16 crystals of three elements were calculated with r2SCAN+D3(BJ) in GPAW 26.7.0. The table gives their formation energy and band gap.

```
crystal   structure  formation energy (eV/atom)  band gap (eV)
Ta3NbS8         R3m                      −1.295            0.0
ReMoTe4          Cm                      −0.100            0.0
Nb2WS6        P-6m2                      −1.173            0.0
Pt4Se7S          Pm                      −0.446            0.0
PtTeSe         P3m1                      −0.423            0.0
SiP2C        Pmn2_1                       0.378            0.0
ZnHgSe2       P-4m2                      −0.534            0.5
SrAl2C2       P-3m1                      −0.272            0.7
MoSeS            Pm                      −0.912            0.8
Bi2TeS2      I4_1md                      −0.175            1.4
Ga6Se5S          Cm                      −0.709            1.6
AgBiF4         R-3m                      −2.065            2.8
KLiTe        P4/nmm                      −1.279            3.2
Zn2BrCl3       P3m1                      −1.314            4.0
ZrHfCl8         P-1                      −2.161            4.0
CaMg2Cl6       C2/m                      −2.389            5.7
```

Averaged over the 3 crystals that contain chlorine, the band gap is 4.6 eV. The remaining entries average 0.8 eV. Crystals with a larger band gap mostly have a lower formation energy. Compare Bi2TeS2 with Ta3NbS8: band gap 1.4 eV and 0.0 eV, formation energy −0.175 eV/atom and −1.295 eV/atom. Here the larger band gap comes with the higher formation energy.